Band gap, mean nearest-neighbour distance and elastic constant C44 across crystals of two elements

This table covers 10 crystals of two elements. Its columns give the band gap, mean nearest-neighbour distance and elastic constant C44, computed with revPBE+D3(BJ) using CP2K 2026.2. The mean atomic mass is not a calculated result. It follows directly from the formula. Keep in mind that revPBE+D3(BJ) tends to give band gaps below the measured values.

```
crystal    structure  band gap (eV)  mean nearest-neighbour distance (Å)  mean atomic mass (u)  C44 (GPa)
InTe        P6_3/mmc            0.3                                 2.82                 121.2       10.9
CdS      zinc blende            1.2                                 2.53                  72.2       21.7
AlSb        wurtzite            1.1                                 2.64                  74.4       24.0
InN         wurtzite            0.0                                 2.18                  64.4       43.5
AlP        rock salt            0.0                                 2.48                  29.0       49.1
GaAs     zinc blende            0.5                                 2.45                  72.3       61.7
Ag3Au     Cu3Au type            0.0                                 2.85                 130.1       65.4
GaN         wurtzite            1.9                                 1.96                  41.9       88.8
LuB2          P6/mmm            0.0                                 2.09                  65.5      198.9
AlN        rock salt            4.9                                 2.00                  20.5      339.9
```

In the table, AlN has the highest elastic constant C44. That value is 339.9 GPa. At the other end sits InTe, with 10.9 GPa. The elastic constant C44 and the mean nearest-neighbour distance tend to go opposite ways. A higher elastic constant C44 usually comes with a smaller mean nearest-neighbour distance. There can be exceptions.

Compare Ag3Au with CdS. The elastic constant C44 is 65.4 GPa for Ag3Au and 21.7 GPa for CdS. The mean nearest-neighbour distance is 2.85 Å for Ag3Au and 2.53 Å for CdS. So here the trend breaks, since the mean nearest-neighbour distance of Ag3Au is larger. Look at the 3 crystals that contain nitrogen. On average their elastic constant C44 is 157.4 GPa. For the rest it is 61.7 GPa.